Results for crystals that contain sodium: density, formation energy and mean nearest-neighbour distance

I ran optB88-vdW calculations in SIESTA 5.4.2 for 15 crystals that contain sodium, and the table gives the resulting density, formation energy and mean nearest-neighbour distance. I took the mean atomic mass directly from the formula, as it did not come out of the calculations.

| crystal | structure | mean atomic mass (u) | density (g/cm³) | formation energy (eV/atom) | mean nearest-neighbour distance (Å) |
|---|---|---|---|---|---|
| Na2LiBi3S6 | C2/m | 72.68 | 5.1 | -0.9849 | 2.842 |
| Na2TaNbO6 | C2 | 41.58 | 5.0 | -2.8201 | 2.054 |
| Na2Li | I4/mcm | 17.64 | 0.9 | 0.0469 | 3.249 |
| NaH2N | P4_2/ncm | 9.75 | 1.7 | -0.5171 | 1.406 |
| Na5In3O4 | I4/mmm | 43.62 | 4.2 | -1.1749 | 2.306 |
| Rb2KNaS6 | Cm | 42.54 | 2.6 | -1.0970 | 2.557 |
| NaMn2InTe4 | I-42m | 94.76 | 4.6 | -0.3104 | 2.775 |
| Na2HgSnSe3S | Cm | 79.28 | 4.7 | -0.7418 | 2.655 |
| NaLiAl2O4 | C222_1 | 18.49 | 2.6 | -2.9088 | 1.869 |
| Na5Au3O4 | I4/mmm | 64.15 | 6.7 | -1.0903 | 2.180 |
| NaAlGe | P4/nmm | 40.87 | 3.1 | -0.2732 | 2.796 |
| NaMn2InS4 | I-42m | 46.99 | 3.3 | -0.9077 | 2.446 |
| Na4Au2SbAs | Amm2 | 85.32 | 5.8 | -0.4979 | 2.829 |
| NaZnGe | P4/nmm | 53.67 | 4.4 | -0.1757 | 2.756 |
| Na2In | I4/mcm | 53.60 | 2.8 | -0.1159 | 3.221 |

- The lowest formation energy belonged to NaLiAl2O4 (-2.9088 eV/atom) and the highest formation energy to Na2Li (0.0469 eV/atom).
- There was a general tendency for a larger mean nearest-neighbour distance to go with a higher formation energy.
- This did not hold for Rb2KNaS6 compared with NaH2N. With a larger mean nearest-neighbour distance of 2.557 Å against 1.406 Å, Rb2KNaS6 still had a lower formation energy, -1.0970 eV/atom against -0.5171 eV/atom.
- I split the table into the 4 crystals that contain oxygen and the remainder. The mean formation energy was -1.9985 eV/atom for the first group and -0.5068 eV/atom for the second.